## Table of surface energy relative to the bulk and H2 and ionisation energy: films that contain germanium

Below are surface energy relative to the bulk and H2 and ionisation energy of 8 films that contain germanium, all computed with PBEsol in VASP 6.6.1.

<table>
<tr><th>crystal</th><th>crystal structure</th><th>film</th><th>surface energy against bulk and H2 (J/m²)</th><th>ionisation energy (eV)</th></tr>
<tr><td>SiGe3Sn2(010)</td><td>Cm</td><td>8.4 Å, H-capped</td><td>0.34</td><td>4.557</td></tr>
<tr><td>Ge3Sn(11-20)</td><td>R3m</td><td>8.3 Å, H-capped</td><td>0.33</td><td>4.446</td></tr>
<tr><td>GeSn(11-20)</td><td>R-3m</td><td>4.3 Å, H-capped</td><td>0.30</td><td>4.937</td></tr>
<tr><td>SiGeSn(100)</td><td>Imm2</td><td>8.3 Å, H-capped</td><td>0.28</td><td>4.427</td></tr>
<tr><td>Si2Ge3Sn(010)</td><td>Imm2</td><td>18.2 Å, H-capped</td><td>0.26</td><td>4.112</td></tr>
<tr><td>Si2GeSn(11-20)</td><td>R3m</td><td>4.1 Å, H-capped</td><td>0.22</td><td>4.984</td></tr>
<tr><td>SiGe(10-10)</td><td>wurtzite</td><td>6.8 Å, H-capped</td><td>0.22</td><td>4.533</td></tr>
<tr><td>Si3Ge2Sn(11-20)</td><td>P3m1</td><td>6.0 Å, H-capped</td><td>0.18</td><td>4.720</td></tr>
</table>

The highest ionisation energy belongs to Si2GeSn(11-20) (4.984 eV), the lowest to Si2Ge3Sn(010) (4.112 eV). In this table, ionisation energy and surface energy relative to the bulk and H2 show no clear relation. The ionisation energy of SiGe3Sn2(010) (4.557 eV) is close to that of SiGe(10-10) (4.533 eV). Their surface energies relative to the bulk and H2, 0.34 J/m² and 0.22 J/m², are not.